The table lists gap between filled and empty levels and maximum atomic spin moment for 13 point defects in crystals that contain oxygen. All values were calculated with PBEsol+U in VASP. The crystal structures were relaxed beforehand with PBEsol.

| crystal | crystal structure | defect | gap between filled and empty levels (eV) | max. spin moment of an atom (μB) |
|---|---|---|---|---|
| Mn2O3 | Ia-3 | Mn vacancy (site 1 of 2), cell of 39 atoms | 0.32 | 3.93 |
| Li2MnO3 | C2/m | Mn vacancy, cell of 35 atoms | 0.00 | 2.95 |
| Mg2TiO4 | Imma | N-doped, cell of 28 atoms | 0.06 | 0.50 |
| V2CoO6 | C2/m | Mo-doped, cell of 27 atoms | 0.30 | 2.63 |
| ScAlO3 | R3m | Ti-doped, cell of 35 atoms | 1.84 | 0.89 |
| Zn3CdO4 | Amm2 | 8.33% Cu | 0.77 | 0.75 |
| MnFeC2O6 | R-3 | Ga-doped, cell of 40 atoms | 0.00 | 4.66 |
| CaZnO2 | P3m1 | Ag-doped, cell of 48 atoms | 0.00 | 0.33 |
| ZrSiO4 | I4_1/a | V-doped, cell of 24 atoms | 1.77 | 1.09 |
| ZnCdSiO4 | I2_12_12_1 | P-doped, cell of 28 atoms | 0.71 | 0.33 |
| TaNbV2O10 | P4 | 10% N | 0.00 | 0.45 |
| La3FeO6 | R3 | 16.7% N | 0.78 | 3.65 |
| Ta3VO10 | Pm | 10% F | 0.16 | 1.01 |

Knowing the maximum atomic spin moment of a crystal in this table says little about its gap between filled and empty levels.